**Calculated maximum atomic spin moment and substitution energy of phosphorus-doped crystals that contain oxygen**

We ran PBEsol calculations in VASP for 11 phosphorus-doped crystals that contain oxygen and report their maximum atomic spin moment and substitution energy in the following table.

```
crystal,crystal structure,defect,max. spin moment of an atom (μB),substitution energy (eV)
SiO2,P4_2/mnm,"P-doped, cell of 24 atoms",0.399,9.80
TiSi3O8,Immm,"P-doped, cell of 36 atoms",0.362,8.96
TaAlO4,C2/m,"P-doped, cell of 36 atoms",0.336,8.50
Li3TaO4,C2/c,"P-doped, cell of 32 atoms",0.317,7.46
MgTiO3,C2/m,"P-doped, cell of 30 atoms",0.327,7.10
Al2O3,R-3c,"P-doped, cell of 40 atoms",0.331,6.88
ZnGeO3,Pnma,"P-doped, cell of 40 atoms",0.256,6.25
Cr2O3,R-3c,"P-doped, cell of 40 atoms",2.587,6.16
GeSn3O8,Pmmm,"P-doped, cell of 24 atoms",0.319,5.75
MgV2O6,C2/m,"P-doped, cell of 54 atoms",0.694,5.28
ZnCdSiO4,I2_12_12_1,"P-doped, cell of 28 atoms",0.328,5.16
```

At the top of the range in maximum atomic spin moment sits P-doped Cr2O3 with 2.587 μB, and at the bottom P-doped ZnGeO3 with 0.256 μB. The maximum atomic spin moment does not follow the substitution energy in any clear way in this set. P-doped ZnGeO3 and P-doped Cr2O3 have nearly the same substitution energy (6.25 eV and 6.16 eV), but clearly different maximum atomic spin moment: 0.256 μB against 2.587 μB. Only neutral defects are considered, and any atom added or removed is exchanged with its pure element.